# Table of Drude plasma energy and electron–phonon coupling constant: crystals that contain nitrogen

This table holds the Drude plasma energy and electron–phonon coupling constant of 9 crystals that contain nitrogen, calculated with PBEsol in the unnamed plane-wave code.

```
crystal,Drude plasma energy (eV),electron–phonon coupling λ
TaMo2CN2 (P-6m2),4.33,0.29
TiMoN (Imma),3.98,0.61
Sc3AlN (Pm-3m),3.07,0.17
WN (Cm),2.36,0.14
Ti2NbCN2 (P3m1),6.31,0.75
AlGa2AsN2 (P3m1),3.42,0.67
TaWN2 (Imm2),5.36,0.61
HfTaVN3 (P-6),3.16,0.42
Ta2NbN3 (P-62m),3.20,0.13
```

On the whole, the electron–phonon coupling constant is larger where the Drude plasma energy is higher. One pair that does not fit is TaMo2CN2 (Drude plasma energy 4.33 eV, electron–phonon coupling constant 0.29) and AlGa2AsN2 (Drude plasma energy 3.42 eV, electron–phonon coupling constant 0.67). The Drude plasma energy of TaMo2CN2 is higher, and still its electron–phonon coupling constant is smaller. Similar Drude plasma energy does not mean similar electron–phonon coupling constant here: HfTaVN3 (3.16 eV, 0.42) and Ta2NbN3 (3.20 eV, 0.13).